The volume per atom and band gap shown for the following 16 crystals that contain scandium were obtained by calculation, with PBE as the method and Quantum ESPRESSO as the code.

```
crystal              volume per atom (Å³)  band gap (eV)
Y3ScO6 (R3)                          14.0            4.6
Sc3S2N (Immm)                        15.6            0.0
ScGaBi2O6 (R3)                       13.3            3.0
RbScRu2O6 (P4/mmm)                   11.9            0.0
Sc2Cu3Ru3C2 (P-4m2)                  13.1            0.0
Sc2GaSbTe5Se (Pm)                    31.4            0.0
ScTiN2 (P4/mmm)                      10.5            0.0
ScCd3Ag4 (Im-3m)                     19.7            0.0
Lu2ScAlO6 (P4/mmm)                   11.3            2.7
Sc2SO2 (I4/mmm)                      14.2            1.7
Cs2ScInBrCl5 (I4mm)                  35.6            2.7
LiSc2Ga2 (P4/mbm)                    19.5            0.0
ScAlGaN3 (P3m1)                       9.9            1.4
YSc3O6 (R3)                          12.5            4.3
ScCoSi (Fmmm)                        14.6            0.0
Y2ScGaN4 (I4/mmm)                    13.1            0.0
```

The largest volume per atom in the table belongs to Cs2ScInBrCl5, at 35.6 Å³, and the smallest to ScAlGaN3, at 9.9 Å³. In this table, the volume per atom and the band gap show no clear relation to each other. A similar volume per atom does not mean a similar band gap. For Y3ScO6 and Sc2SO2, the volume per atom is 14.0 Å³ and 14.2 Å³, while the band gap is 4.6 eV and 1.7 eV. With PBE, calculated band gaps tend to fall below measured values.